### Distance to the site's neighbours and change in volume per atom of point defects in crystals that contain silicon from calculation

We calculate the distance to the site's neighbours and change in volume per atom of 7 point defects in crystals that contain silicon with GFN1-xTB, using tblite, and collect the results in the table below.

| crystal | crystal structure | defect | mean distance to neighbours (Å) | change in volume (%) |
|---|---|---|---|---|
| Si5SnC6 | P3m1 | N-doped, cell of 48 atoms | 1.974 | -0.384 |
| SiGe6Sn5 | P31m | C-doped, cell of 36 atoms | 2.173 | -5.165 |
| SiGe | R-3m | 12.5% Al, −1% biaxial strain in the (0001) plane | 2.454 | 1.722 |
| Si | R-3m | Ge-doped, +1% biaxial strain in the (111) plane, cell of 32 atoms | 2.470 | 0.197 |
| SiGe11 | Cm | P-doped, cell of 24 atoms | 2.519 | -0.814 |
| SiGe2Sn | Pm | 16.7% As | 2.531 | -1.040 |
| Si3Sn | P3m1 | Sb-doped, cell of 36 atoms | 2.616 | -0.214 |

In this table the distance to the site's neighbours does not follow the change in volume per atom in any clear way. The mean change in volume per atom is -1.701 % for the 4 crystals that contain tin and 0.368 % for the rest.